Band gaps of crystals that contain lanthanum

For 9 crystals that contain lanthanum we have calculated the band gaps with HSE06, using the unnamed plane-wave code, and the results are collected in the following table. The crystal structures used here had been relaxed beforehand with r2SCAN. The mean atomic mass listed in the table follows from the formula of each crystal and does not depend on the calculations.

```
crystal    structure  mean atomic mass (u)  band gap (eV)
La3AlO         Pm-3m                  91.9          0.000
La3SnO         Pm-3m                 110.3          0.000
LaLuTi2O6      I-42m                  50.6          0.000
La2AlSi         Amm2                  83.2          0.000
LaAl2BiO6      P-3m1                  49.8          3.318
LaGa2BiO6      I-42m                  58.3          3.590
KLaTiO4       P4/nmm                  41.4          4.122
LaVO4       I4_1/amd                  42.3          4.584
LaLuAl2O6      P-3m1                  46.4          4.994
```

The table suggests that the band gap generally runs against the mean atomic mass: crystals whose mean atomic mass is higher mostly have a band gap that is smaller. LaLuAl2O6 is one case that doesn't fit. Its mean atomic mass of 46.4 u is higher than the 41.4 u of KLaTiO4. Its band gap of 4.994 eV is larger than the 4.122 eV of KLaTiO4.